The table below lists 7 sheets that contain sulfur with their layer spacing and work function, all calculated with r2SCAN+D3(BJ) in VASP 6.6.1.

```
crystal                 form  layer spacing (Å)  work function (eV)
ReWS4               2 layers               6.16                4.36
ReMoS4              2 layers               6.16                4.46
TaS2     parallel, S over Ta               6.06                5.13
TiSeS               3 layers               5.92                5.58
VS2                 2 layers               5.81                5.62
VWMoS6              2 layers               6.01                5.93
VMoS4               2 layers               6.02                6.13
```

The work function and the layer spacing tend to move in opposite directions in this table. VMoS4 has a larger work function than TiSeS (6.13 eV vs. 5.58 eV), yet the layer spacing of VMoS4 is larger: 6.02 Å vs. 5.92 Å. Split the table into the 3 crystals that contain vanadium and the others: the mean work function is 5.89 eV for the first group and 4.88 eV for the second. The work function ranges from 4.36 eV for ReWS4 up to 6.13 eV for VMoS4.